Distance to the site's neighbours and substitution energy of chlorine-doped crystals

Using MACE, the distance to the site's neighbours and substitution energy were calculated at the MACE-MPA-0+D3(BJ) level for 7 chlorine-doped crystals, and the values are summarised in the following table.

| crystal | crystal structure | defect | mean distance to neighbours (Å) | substitution energy (eV) |
|---|---|---|---|---|
| WMoS4 | P-6m2 | Cl-doped, cell of 24 atoms | 2.49 | 0.6 |
| Al2TeSe | – | Cl-doped, sheet, cell of 36 atoms | 2.52 | -0.1 |
| Mo2Se3S | P3m1 | Cl-doped, cell of 24 atoms | 2.53 | 0.4 |
| MgZnSeS | P3m1 | Cl-doped, cell of 36 atoms | 2.62 | -0.3 |
| PtSn2S6 | C2/m | Cl-doped, cell of 27 atoms | 2.66 | -0.3 |
| HfSnSe4 | P-3m1 | Cl-doped, cell of 24 atoms | 2.68 | -0.7 |
| Sn2SeS3 | P3m1 | Cl-doped, cell of 36 atoms | 2.77 | -0.4 |

In general, the substitution energy tends to be lower where the distance to the site's neighbours is larger. This tendency is not without exceptions. Cl-doped Mo2Se3S has a larger distance to the site's neighbours than Cl-doped Al2TeSe (2.53 Å against 2.52 Å), yet its substitution energy is higher (0.4 eV against -0.1 eV). The energies given are for neutral defects, with the pure elements serving as the source and sink of atoms.